# Shear modulus and volume per atom for a set of crystals of three elements

In the following table, 10 crystals of three elements are compared by their shear modulus and volume per atom, each value calculated with GAM in VASP.

| crystal | shear modulus (GPa) | volume per atom (Å³) |
|---|---|---|
| IrGeP (Pmn2_1) | 111 | 16.032 |
| TaAl3Ni2 (P4/mmm) | 95 | 13.474 |
| SrB2C2 (I4/mcm) | 92 | 11.958 |
| AgPN2 (I-42d) | 87 | 11.495 |
| Al2NiAg (Heusler) | 50 | 14.331 |
| SrIrAs (P6_3/mmc) | 29 | 24.202 |
| SrCa2Se3 (P-3m1) | 28 | 29.146 |
| Be3CuS4 (P-43m) | 28 | 15.829 |
| SrRhAs (P6_3/mmc) | 24 | 24.241 |
| Mg4Se3S (P-43m) | 20 | 26.269 |

Where the shear modulus is higher, the volume per atom is mostly smaller. Compared with AgPN2, IrGeP has the higher shear modulus (111 GPa against 87 GPa). Even so, its volume per atom is larger: 16.032 Å³ against 11.495 Å³. Among these crystals, the highest shear modulus belongs to IrGeP (111 GPa) and the lowest shear modulus to Mg4Se3S (20 GPa).